The table covers 15 films that contain gold. Each row gives surface energy and work function as calculated with PBE, using VASP 6.6.1.

```json
[
  {"crystal": "AuPdSn8(010)", "crystal structure": "C222", "film": "5.9 Å", "surface energy (J/m²)": 0.26, "work function (eV)": 4.1},
  {"crystal": "Tl2Au(101)", "crystal structure": "I4/mcm", "film": "11.4 Å", "surface energy (J/m²)": 0.26, "work function (eV)": 3.6},
  {"crystal": "CoAuSe4(010)", "crystal structure": "P2_1/c", "film": "6.0 Å", "surface energy (J/m²)": 0.28, "work function (eV)": 5.1},
  {"crystal": "CuAuSb2(10-10)", "crystal structure": "P-3m1", "film": "7.5 Å", "surface energy (J/m²)": 0.29, "work function (eV)": 4.2},
  {"crystal": "AuBi2(111)", "crystal structure": "fluorite", "film": "8.2 Å", "surface energy (J/m²)": 0.41, "work function (eV)": 4.0},
  {"crystal": "Cd2AgAuSb2(11-20)", "crystal structure": "R3m", "film": "9.4 Å", "surface energy (J/m²)": 0.44, "work function (eV)": 4.3},
  {"crystal": "InAu3(100)", "crystal structure": "Pmmn", "film": "4.8 Å", "surface energy (J/m²)": 0.56, "work function (eV)": 4.7},
  {"crystal": "Na2Au3(100)", "crystal structure": "Immm", "film": "4.8 Å", "surface energy (J/m²)": 0.62, "work function (eV)": 4.5},
  {"crystal": "CuAuGe2(10-10)", "crystal structure": "P-3m1", "film": "10.3 Å", "surface energy (J/m²)": 0.62, "work function (eV)": 4.5},
  {"crystal": "CuAuSn2(11-20)", "crystal structure": "P-3m1", "film": "8.6 Å", "surface energy (J/m²)": 0.67, "work function (eV)": 4.4},
  {"crystal": "AgAu(101)", "crystal structure": "P4/mmm", "film": "12.0 Å", "surface energy (J/m²)": 0.72, "work function (eV)": 4.8},
  {"crystal": "CuAu(11-20)", "crystal structure": "WC type", "film": "7.1 Å", "surface energy (J/m²)": 0.96, "work function (eV)": 4.8},
  {"crystal": "CrAu4(110)", "crystal structure": "I4/m", "film": "13.8 Å", "surface energy (J/m²)": 1.00, "work function (eV)": 4.9},
  {"crystal": "NiAu(110)", "crystal structure": "P4/mmm", "film": "10.4 Å", "surface energy (J/m²)": 1.31, "work function (eV)": 5.1},
  {"crystal": "AuPt(110)", "crystal structure": "P4/mmm", "film": "6.0 Å", "surface energy (J/m²)": 1.34, "work function (eV)": 5.6}
]
```

AuPt(110) has the largest work function in the table, 5.6 eV, and Tl2Au(101) the smallest, 3.6 eV. As a rule, though not a strict one, a crystal with a higher surface energy also has a larger work function. Against this tendency, CuAuSn2(11-20) has a higher surface energy than CoAuSe4(010) (0.67 J/m² against 0.28 J/m²) and yet a smaller work function (4.4 eV against 5.1 eV).